## Volume per atom and Poisson's ratio of crystals that contain yttrium

We calculated the volume per atom and Poisson's ratio of 6 crystals that contain yttrium with PET-OMat-S, using UPET. The table collects the results.

```
crystal   structure  volume per atom (Å³)  Poisson's ratio
YScInN3        C2/m                  13.2             0.25
YCoPb5       P4/mmm                  26.8             0.43
LaY2          P-6m2                  34.4             0.28
CeY            R-3m                  30.9             0.22
YZnSiN3          Cc                  12.6             0.30
YSc2InN4       P2/m                  12.7             0.24
```

Sorting by volume per atom does not bring the Poisson's ratio into any clear order. The Poisson's ratio ranges from 0.22 for CeY up to 0.43 for YCoPb5.